### The band gaps of crystals that contain lanthanum compared

Here we look at 9 crystals that contain lanthanum. Their band gaps, given in the table, come from calculations with MS2 carried out in VASP. The crystal structures used here had been relaxed beforehand with another method, PBE. The mean atomic mass is fixed by the formula, so it is not among the calculated results.

```
crystal	structure	mean atomic mass (u)	band gap (eV)
La2Zn17	R-3m	73.1	0.00
LaAu2Si2	I4/mmm	117.8	0.00
LaMn2Si2	I4/mmm	61.0	0.00
Ba2LaNbO6	P4/mmm	60.2	0.00
LaScAl2O6	P4/mmm	33.4	2.28
La2LuAlO6	P4/mmm	57.6	2.45
LaGaO3	R-3c	51.3	3.57
LaLuNb2O8	C2	52.3	3.84
LaYAl2O6	R32	37.8	4.92
```

If we split the table, the 6 crystals that contain oxygen come to a mean band gap of 2.84 eV, and the remaining ones to 0.00 eV. The mean atomic mass and the band gap tend to move in opposite directions: where the mean atomic mass is higher, the band gap is usually smaller. One exception is LaLuNb2O8 compared with LaScAl2O6. Its mean atomic mass of 52.3 u exceeds the 33.4 u of LaScAl2O6, while its band gap of 3.84 eV is larger than the 2.28 eV of LaScAl2O6.